Each row gives one of 8 crystals of three elements. The columns hold the band gap and effective hole mass, as calculated with mBJ in VASP. The crystal structures had been relaxed with r2SCAN before these calculations.

| crystal | band gap (eV) | hole mass (mₑ) |
|---|---|---|
| TlBO3 (R-3c) | 2.12 | 1.528 |
| NaBiO2 (I4_1/amd) | 1.75 | 0.280 |
| Sc2H2C (I-4m2) | 1.40 | 0.647 |
| Al3As2P (Cmc2_1) | 2.47 | 0.420 |
| GeNi2O4 (spinel) | 3.43 | 1.880 |
| ZnPbSe2 (Pmn2_1) | 1.89 | 0.810 |
| V2Zn3O8 (Cmce) | 3.41 | 2.086 |
| CsZnCl3 (cubic perovskite) | 3.62 | 1.562 |

The band gap and the effective hole mass tend to rise together. Some crystals do not follow this. Al3As2P has a larger band gap than ZnPbSe2, at 2.47 eV against 1.89 eV. Yet its effective hole mass is smaller, at 0.420 mₑ against 0.810 mₑ.